Computed values for crystals that contain copper: formation energy, shear modulus, elastic constant C12 and elastic constant C13

The table covers 9 crystals that contain copper. Its columns give the formation energy, shear modulus, elastic constant C12 and elastic constant C13, as calculated with SevenNet-0 in SevenNet.

<table>
<tr><th>crystal</th><th>structure</th><th>formation energy (eV/atom)</th><th>shear modulus (GPa)</th><th>C12 (GPa)</th><th>C13 (GPa)</th></tr>
<tr><td>NiCuIr2</td><td>P-6m2</td><td>0.1149</td><td>62.1</td><td>248.0</td><td>149.87</td></tr>
<tr><td>Co3Ni3Cu2</td><td>P4mm</td><td>0.0934</td><td>54.0</td><td>144.8</td><td>140.32</td></tr>
<tr><td>NiCu2Pt</td><td>P3m1</td><td>-0.0005</td><td>53.7</td><td>157.4</td><td>116.15</td></tr>
<tr><td>AlCoCu2</td><td>P-3m1</td><td>-0.0009</td><td>47.7</td><td>141.1</td><td>100.37</td></tr>
<tr><td>AlCuO2</td><td>R3m</td><td>-1.6760</td><td>36.0</td><td>101.1</td><td>91.07</td></tr>
<tr><td>SrScCu10</td><td>P6/mmm</td><td>-0.0944</td><td>34.7</td><td>78.8</td><td>75.76</td></tr>
<tr><td>Fe5CoCuPt</td><td>P4/mmm</td><td>-0.0505</td><td>26.4</td><td>186.7</td><td>157.43</td></tr>
<tr><td>Al2CuPSe2</td><td>I-4m2</td><td>-0.6376</td><td>24.1</td><td>38.6</td><td>59.83</td></tr>
<tr><td>MgZnCu2O4</td><td>P3m1</td><td>-1.2480</td><td>23.9</td><td>116.8</td><td>94.20</td></tr>
</table>

Among these crystals, the formation energy is highest for NiCuIr2 and lowest for AlCuO2. The values are 0.1149 eV/atom and -1.6760 eV/atom. The table shows a tendency. The higher the shear modulus, the higher the formation energy, in most cases. AlCuO2 goes against this tendency when set beside Fe5CoCuPt. Its shear modulus is higher (36.0 GPa against 26.4 GPa). Its formation energy is lower (-1.6760 eV/atom against -0.0505 eV/atom). The mean formation energy is 0.0693 eV/atom for the 3 crystals that contain nickel. It is -0.6179 eV/atom for the rest.